Computed mean nearest-neighbour distance and density for crystals with the Heusler structure

Using the unnamed code, the mean nearest-neighbour distance and density of 12 crystals with the Heusler structure were calculated with r2SCAN. The results are tabulated below. The mean atomic mass is derived from the chemical formula rather than from the calculations.

```
crystal,mean nearest-neighbour distance (Å),density (g/cm³),mean atomic mass (u)
RbK2Bi,3.76,3.774,93.16
LaInAg2,3.12,8.355,117.37
TmInAg2,3.01,9.879,124.87
TmInAu2,3.01,13.408,169.42
ZnCd2Ag,2.87,9.056,99.52
LiAg2Sn,2.87,7.815,85.35
TmInCu2,2.84,9.655,102.71
ScGa2Ru,2.71,7.758,71.37
TiZnRh2,2.62,9.594,79.77
Cu2AgRh,2.59,10.427,84.47
TiFe2Sn,2.59,8.600,69.57
Al2NiRh,2.54,7.096,53.89
```

Where the mean nearest-neighbour distance is larger, the mean atomic mass is usually higher too. Not all crystals follow this pattern. For RbK2Bi, the mean nearest-neighbour distance is 3.76 Å and thus larger than the 3.01 Å of TmInAg2, while the mean atomic mass of RbK2Bi (93.16 u) is lower than that of TmInAg2 (124.87 u).